## Minimum optical phonon frequency, maximum zone-centre phonon frequency without LO shift, elastic constant C44 and Debye temperature of crystals of the Cu3Au type

Below are the minimum optical phonon frequency, maximum zone-centre phonon frequency without LO shift, elastic constant C44 and Debye temperature of 21 crystals of the Cu3Au type. None of these values is measured: each was calculated with MACE-MPA-0, using MACE 0.3.16.

```
crystal,min. optical phonon at Γ (cm⁻¹),"max. phonon at Γ, no LO shift (cm⁻¹)",C44 (GPa),elastic Debye temperature (K)
MgIn3,62.93,156,10,140
AgBi3,-33.71,46,10,87
YSn3,62.76,132,28,181
ScIn3,83.46,178,29,222
LaSn3,33.80,127,30,192
Ti3Au,98.82,161,46,203
TaAg3,62.59,134,54,216
Al3Rh,129.16,339,58,418
Cu3Ag,117.33,207,66,302
YNi3,101.26,224,68,374
CdPt3,91.41,172,78,239
NiMo3,119.55,203,84,338
Fe3Au,109.70,218,91,326
NiPt3,109.86,193,95,278
LiPt3,98.05,332,101,292
FePt3,116.13,184,121,320
NbRu3,65.49,158,122,405
Co3Ru,134.52,185,139,493
TaCo3,140.71,231,154,446
ZrIr3,99.81,192,210,403
PtRu3,95.11,152,237,491
```

- The elastic constant C44 and the Debye temperature broadly move together. A crystal with a higher elastic constant C44 will usually have a higher Debye temperature, though not always.
- LiPt3 and Al3Rh go against this tendency. The elastic constant C44 is higher for LiPt3 (101 GPa) than for Al3Rh (58 GPa), whereas the Debye temperature of LiPt3, 292 K, is lower than that of Al3Rh, 418 K.
- Averaged over the 3 crystals that contain ruthenium, the Debye temperature is 463 K. The remaining crystals average 276 K.
- Of the crystals in the table, Co3Ru has the highest Debye temperature (493 K) and AgBi3 the lowest Debye temperature (87 K).

The phonon table lists imaginary frequencies as negative numbers. If you find one, the structure as it stands is not stable.